Here we collect the Fermi velocity and density of states near the Fermi level of 8 crystals with the rock-salt structure. The values come from calculations with LDA, run in ABINIT 10.8.3. The geometries come from an earlier relaxation with r2SCAN. Unlike the other columns, the mean atomic mass is not computed. It is fixed by the formula.

| crystal | mean Fermi velocity (×10⁵ m/s) | mean atomic mass (u) | DOS within 0.2 eV of the Fermi level (states/eV per atom) |
|---|---|---|---|
| CoO | 1.388 | 37.47 | 2.05 |
| CuO | 4.700 | 39.77 | 0.72 |
| NbC | 8.001 | 52.46 | 0.37 |
| ZrN | 10.174 | 52.62 | 0.33 |
| NbP | 6.585 | 61.94 | 0.76 |
| SiSn | 12.885 | 73.40 | 0.54 |
| HfN | 10.945 | 96.25 | 0.30 |
| CdTe | 5.605 | 120.00 | 0.47 |

The density of states near the Fermi level ranges from 0.30 states/eV per atom for HfN to 2.05 states/eV per atom for CoO. Crystals with a higher Fermi velocity mostly have a lower density of states near the Fermi level. SiSn and NbC go against this trend. SiSn has the higher Fermi velocity of the two, 12.885 ×10⁵ m/s against 8.001 ×10⁵ m/s. Yet its density of states near the Fermi level is higher: 0.54 states/eV per atom against 0.37 states/eV per atom.